Calculations with MACE-MPA-0, carried out in MACE 0.3.16, provided the volume per atom and density of the 9 crystals that contain cobalt given in the table. The mean atomic mass depends only on the chemical formula and is therefore not a result of the calculations.

```
crystal     structure  mean atomic mass (u)  volume per atom (Å³)  density (g/cm³)
MnCoB2         P2_1/m                  33.9                  7.83            7.180
Co2CuPtO4        P2/c                  55.1                 10.63            8.598
CoNi2Pd4Pt        R3m                  99.6                 13.98           11.833
MnCoPdPt         Pmm2                 103.8                 14.19           12.153
MgCo7O8          P3m1                  35.3                 12.41            4.724
AlCo2Pt          Pmmm                  85.0                 12.78           11.044
Al2CoNi          P2_1                  42.9                 12.14            5.866
CoNi2IrSi8       R-3m                  49.4                 13.85            5.928
Li2TiCoO4        C2/m                  23.1                  9.41            4.076
```

The volume per atom ranges from 7.83 Å³ for MnCoB2 to 14.19 Å³ for MnCoPdPt. Where the mean atomic mass is higher, the volume per atom is mostly larger too. This trend is not followed by Co2CuPtO4 and MgCo7O8. For Co2CuPtO4, the mean atomic mass is 55.1 u and the volume per atom is 10.63 Å³, while for MgCo7O8 they are 35.3 u and 12.41 Å³. Thus the mean atomic mass of Co2CuPtO4 is higher, but its volume per atom is smaller. The mean volume per atom amounts to 13.32 Å³ for the 3 crystals that contain nickel and to 11.21 Å³ for all other crystals in the table.